# Table of minimum direct gaps, crystals that contain sulfur

Calculated values (r2SCAN+rVV10, VASP 6.6.1) of the minimum direct gaps are tabulated for 9 crystals that contain sulfur. Geometries: relaxed earlier with r2SCAN. Values of mean atomic mass follow directly from the chemical formula.

| crystal | structure | minimum direct gap (eV) | mean atomic mass (u) |
|---|---|---|---|
| MgS | NiAs type | 4.43 | 28 |
| Ba5SeS4 | C2/m | 2.58 | 89 |
| TlBS3 | P2_1/c | 2.16 | 62 |
| Al2CuAuS4 | I-4 | 1.67 | 55 |
| TlS | I4/mcm | 1.29 | 118 |
| Sc2Ge2Te3S2 | Cm | 0.88 | 76 |
| MgHg4S5 | I-4 | 0.52 | 99 |
| Cd2HgTe2S | Imm2 | 0.43 | 119 |
| In2TeS | Ima2 | 0.15 | 97 |

The minimum direct gap ranges from 0.15 eV for In2TeS to 4.43 eV for MgS. The minimum direct gap and the mean atomic mass tend to move in opposite directions. Against the tendency, the mean atomic mass of Ba5SeS4 is higher than that of Al2CuAuS4 (89 u against 55 u), although Ba5SeS4 has the larger minimum direct gap (2.58 eV against 1.67 eV). The 3 crystals that contain tellurium have a mean minimum direct gap of 0.49 eV, the others one of 2.11 eV.